# Calculated volume per atom, density of states near the Fermi level and Fermi velocity of crystals that contain titanium

Calculations with AM05 in VASP supply the volume per atom, density of states near the Fermi level and Fermi velocity of the 14 crystals that contain titanium gathered in the following table. As for the mean atomic mass, it follows from the formula and involves no calculation.

<table>
<tr><th>crystal</th><th>volume per atom (Å³)</th><th>DOS within 0.2 eV of the Fermi level (states/eV per atom)</th><th>mean atomic mass (u)</th><th>mean Fermi velocity (×10⁵ m/s)</th></tr>
<tr><td>HfTi3 (Pmmm)</td><td>17.9</td><td>1.6</td><td>80.52</td><td>2.850</td></tr>
<tr><td>TiTaMo2 (P4mm)</td><td>15.9</td><td>1.0</td><td>105.18</td><td>4.521</td></tr>
<tr><td>TiAlCuIr (F-43m)</td><td>13.7</td><td>0.8</td><td>82.65</td><td>2.707</td></tr>
<tr><td>Ti2AsC (R-3m)</td><td>13.1</td><td>0.8</td><td>45.67</td><td>3.057</td></tr>
<tr><td>TiAs (rock salt)</td><td>16.8</td><td>0.7</td><td>61.39</td><td>4.498</td></tr>
<tr><td>TiGe (NiAs type)</td><td>17.4</td><td>0.6</td><td>60.25</td><td>2.938</td></tr>
<tr><td>TiNbAsC (P4/mmm)</td><td>13.8</td><td>0.5</td><td>56.93</td><td>5.530</td></tr>
<tr><td>TiWN2 (P4/mmm)</td><td>9.6</td><td>0.5</td><td>64.93</td><td>6.506</td></tr>
<tr><td>TiNbPC (P4/mmm)</td><td>12.9</td><td>0.5</td><td>45.94</td><td>6.010</td></tr>
<tr><td>TiVCN (R3m)</td><td>9.1</td><td>0.4</td><td>31.21</td><td>4.369</td></tr>
<tr><td>Ti2AlC (R-3m)</td><td>13.7</td><td>0.4</td><td>33.68</td><td>3.926</td></tr>
<tr><td>TiNbCN (R3m)</td><td>10.3</td><td>0.3</td><td>41.70</td><td>6.335</td></tr>
<tr><td>TiTaCN (R3m)</td><td>10.2</td><td>0.3</td><td>63.71</td><td>6.804</td></tr>
<tr><td>Ti2CN (R-3m)</td><td>9.6</td><td>0.3</td><td>30.44</td><td>6.076</td></tr>
</table>

Between TiAlCuIr and TiTaCN lies the full spread in Fermi velocity, from 2.707 ×10⁵ m/s to 6.804 ×10⁵ m/s. Crystals with a higher density of states near the Fermi level mostly have a lower Fermi velocity. For TiTaMo2, the density of states near the Fermi level of 1.0 states/eV per atom exceeds the 0.6 states/eV per atom of TiGe, yet its Fermi velocity is higher, 4.521 ×10⁵ m/s against 2.938 ×10⁵ m/s, contrary to the trend. In the series TiVCN 4.369 ×10⁵ m/s, TiNbCN 6.335 ×10⁵ m/s, TiTaCN 6.804 ×10⁵ m/s, the Fermi velocity increases steadily from one member to the next.